**Formation energy and density of states near the Fermi level of crystals that contain palladium**

The table below has 8 crystals that contain palladium in it. The columns are formation energy and density of states near the Fermi level. None of it is measured. It all comes from PBEsol runs in VASP.

```
crystal     structure  formation energy (eV/atom)  DOS within 0.2 eV of the Fermi level (states/eV per atom)
CdPdSi           Fmmm                       -0.20                                                        0.3
Au2PdSn       Heusler                       -0.15                                                        0.5
Cu4AgPdSn2        R3m                       -0.04                                                        0.3
Pd3Ir          P2_1/m                        0.08                                                        1.6
SrPd2BiP         I4mm                       -0.68                                                        0.4
Y2CdPdSn4      P4/mmm                       -0.60                                                        0.5
FeCo2Ni4Pd      P-4m2                        0.01                                                        1.1
Pd4Pt2Si3        Amm2                       -0.77                                                        0.2
```

Put the formation energy next to the density of states near the Fermi level. Mostly, when one goes up, so does the other. But look at Cu4AgPdSn2 and Y2CdPdSn4. Cu4AgPdSn2 has the higher formation energy, -0.04 eV/atom against -0.60 eV/atom. Yet its density of states near the Fermi level is lower: 0.3 states/eV per atom against 0.5 states/eV per atom. The formation energy runs from -0.77 eV/atom for Pd4Pt2Si3 up to 0.08 eV/atom for Pd3Ir.